Calculated shear modulus, elastic constant C13 and elastic constant C44 for 10 crystals that contain carbon follow. Method: MACE-MPA-0, program: MACE.

```
crystal	structure	shear modulus (GPa)	C13 (GPa)	C44 (GPa)
Ta2NbC3	P-3m1	204.0	254	232.98
TiMoCN	P3m1	115.6	238	85.59
Nb2VCN2	P-6m2	104.0	192	68.72
TaNbCN	P4/mmm	112.1	192	63.31
Nb2CrCN2	P-3m1	115.8	168	135.47
Ti3NbC4	R-3m	196.9	167	220.06
Ta3Nb4VC4	P3m1	107.8	165	83.47
HfNbC2	P4/mmm	197.0	133	169.34
Mn6InGeC2	P4/mmm	77.2	74	69.56
Zr4AlCdC2	P-6m2	58.6	63	52.34
```

A higher shear modulus generally goes with a higher elastic constant C44, though not in every case. The tendency does not hold for TaNbCN and Mn6InGeC2. Despite a higher shear modulus (112.1 GPa against 77.2 GPa), TaNbCN has a lower elastic constant C44, 63.31 GPa against 69.56 GPa. Shear modulus ranges from 58.6 GPa for Zr4AlCdC2 to 204.0 GPa for Ta2NbC3.